For each of the 13 crystals of space group C2/c below, the shear modulus and minimum optical phonon frequency were calculated with PBEsol, using VASP.

```
crystal	shear modulus (GPa)	min. optical phonon at Γ (cm⁻¹)
YNbO4	68.48	135.14
AlInS2	11.67	20.44
NiP2	71.66	98.08
FeAs4	76.20	68.99
CsLuC2O6	23.47	32.18
CaCdSi2O6	39.52	73.35
NaSbO2	23.35	68.44
BiO2	44.60	52.08
NiAs2	50.51	39.75
MgSe2O5	31.01	66.65
LaNbO4	54.83	112.29
BaS2	13.59	67.99
NbAlO4	98.63	163.67
```

The shear modulus ranges from 11.67 GPa for AlInS2 to 98.63 GPa for NbAlO4. The minimum optical phonon frequency and the shear modulus tend to go up and down together across the table.

NiAs2 does not follow this pattern: its shear modulus is higher than that of NaSbO2 (50.51 GPa against 23.35 GPa), yet its minimum optical phonon frequency is lower (39.75 cm⁻¹ against 68.44 cm⁻¹). Crystals that contain niobium, of which there are 3, have a mean shear modulus of 73.98 GPa. The rest average 38.56 GPa.